**Summary of density of states near the Fermi level and distance to the site's neighbours for arsenic-doped crystals**

The table below gives the calculated density of states near the Fermi level and distance to the site's neighbours of 8 arsenic-doped crystals, obtained with PBE in VASP 6.6.1.

```
crystal    crystal structure                      defect  DOS within 0.4 eV of the Fermi level (states/eV per atom)  mean distance to neighbours (Å)
LiFeP                 P4/nmm  As-doped, cell of 24 atoms                                                       0.52                             2.33
VCo2Si6                P-3m1  As-doped, cell of 36 atoms                                                       0.45                             2.54
W4Si7Ge                 Amm2  As-doped, cell of 24 atoms                                                       0.19                             2.69
In2SbP                   R3m  As-doped, cell of 28 atoms                                                       0.07                             2.73
Pd4SiGe                  P-6  As-doped, cell of 36 atoms                                                       0.22                             2.64
Hf4Ti4Si5               Cmmm  As-doped, cell of 26 atoms                                                       0.83                             2.70
Si5Ge2C                  R3m  As-doped, cell of 32 atoms                                                       0.11                             2.42
PdBi               NiAs type  As-doped, cell of 32 atoms                                                       0.51                             2.68
```

The largest distance to the site's neighbours belongs to As-doped In2SbP (2.73 Å), the smallest distance to the site's neighbours to As-doped LiFeP (2.33 Å). Knowing the density of states near the Fermi level of a crystal here says little about its distance to the site's neighbours.